All values in the table are calculated results: the shear modulus and elastic constant C12 of 8 crystals of space group Fm-3m, obtained with PET-OMat-S in UPET 0.3.1.

| crystal | shear modulus (GPa) | C12 (GPa) |
|---|---|---|
| CoNi6Pt | 95.0 | 158.4 |
| Rb2WI6 | 4.7 | 6.8 |
| Cu7Rh | 52.9 | 137.5 |
| BaMnF6 | 14.2 | 10.7 |
| WMoO6 | 118.1 | 38.4 |
| La2AlFeO6 | 110.1 | 97.8 |
| CrMoS6 | 20.5 | 35.1 |
| Rb2SiF6 | 7.5 | 13.3 |

When we compare the elastic constant C12 with the shear modulus, we see that a higher elastic constant C12 usually comes with a higher shear modulus. This does not hold for CoNi6Pt and WMoO6, though: the elastic constant C12 of CoNi6Pt is higher (158.4 GPa compared with 38.4 GPa), yet its shear modulus is lower than that of WMoO6 (95.0 GPa compared with 118.1 GPa). The shear modulus ranges from 4.7 GPa for Rb2WI6 up to 118.1 GPa for WMoO6.